# Values of minimum optical phonon frequency and electronic permittivity calculated for crystals that contain hafnium

Listed below are the minimum optical phonon frequency and electronic permittivity of 8 crystals that contain hafnium, as calculated with r2SCAN using the unnamed plane-wave code.

```
crystal         structure  min. optical phonon at Γ (cm⁻¹)  electronic relative permittivity
Hf3TiO8             P-43m                            101.1                             5.072
HfGeO4               C2/m                             79.6                             3.672
Hf3SnO8              Immm                             65.0                             4.278
HfTiO4             P2_1/m                             16.0                             3.345
Hf3GeO8             P-43m                            104.2                             4.582
HfRhSb       half-Heusler                            160.7                            14.600
Cs4HfGeCl12          R-3m                             26.4                             2.755
ZrHfO4              I-4m2                            131.1                             3.997
```

The minimum optical phonon frequencies and electronic permittivities in the table are broadly correlated: crystals with a higher minimum optical phonon frequency mostly show a higher electronic permittivity. An exception to this trend is ZrHfO4: its minimum optical phonon frequency is higher than that of Hf3TiO8 (131.1 cm⁻¹ vs 101.1 cm⁻¹), yet its electronic permittivity is lower (3.997 vs 5.072). The minimum optical phonon frequency is highest for HfRhSb (160.7 cm⁻¹) and lowest for HfTiO4 (16.0 cm⁻¹).